### Calculated minimum direct gaps for crystals that contain selenium

For 6 crystals that contain selenium, minimum direct gaps were calculated with HSE06@PBE, using GPAW 26.7.0. The results are collected below. Structure relaxation had been done beforehand with PBE+D3(BJ). The mean atomic masses were not computed but derived from the formulas.

```
crystal            mean atomic mass (u)  minimum direct gap (eV)
HfSeS (P2_1/m)                    96.51                     1.55
Bi2Sb2Te3Se3 (Pm)                128.12                     0.24
GeSnSe2S2 (P2/m)                  68.90                     1.16
SbSeI (Pnma)                     109.21                     1.98
CaSe2 (I4/mmm)                    66.01                     1.10
MoTeSe (Pmma)                    100.84                     1.25
```

Compared crystal by crystal, mean atomic mass and minimum direct gap follow no recognizable pattern. SbSeI has the largest minimum direct gap in the table (1.98 eV), and Bi2Sb2Te3Se3 has the smallest minimum direct gap (0.24 eV).